For 8 point defects in crystals that contain germanium, we calculated the gap between filled and empty levels and defect formation energy with PBEsol, using Quantum ESPRESSO 7.5, and the results are collected in the table below.

```
crystal    crystal structure                                                                          defect  gap between filled and empty levels (eV)  defect formation energy (eV)
SiGe3N4O2                 P1                               Si-on-Ge antisite (site 1 of 3), cell of 30 atoms                                       3.2                          −2.7
SiGe5N8                  I-4                               Si-on-Ge antisite (site 1 of 2), cell of 28 atoms                                       2.1                          −2.3
Si13Ge                    Cm                              Ge-on-Si antisite (site 1 of 13), cell of 42 atoms                                       0.5                           0.0
SiGe                      Pm                               Ge-on-Si antisite (site 4 of 4), cell of 32 atoms                                       0.2                           0.0
GeSnO4                Pmn2_1                                                    Sn vacancy, cell of 23 atoms                                       0.0                          11.6
Zr2SiGeS2              P-4m2                                                    Zr vacancy, cell of 23 atoms                                       0.0                           4.5
GeTe                      Cm  Ge-on-Te antisite, −1.6% biaxial strain in the (10-10) plane, cell of 32 atoms                                       0.0                           1.1
Si2GeSn                 Pmm2                                               Ge interstitial, cell of 33 atoms                                       0.0                           2.5
```

Crystals with a larger gap between filled and empty levels tend to have a lower defect formation energy.

The defect energies are for neutral defects, where atoms are exchanged with the pure elements.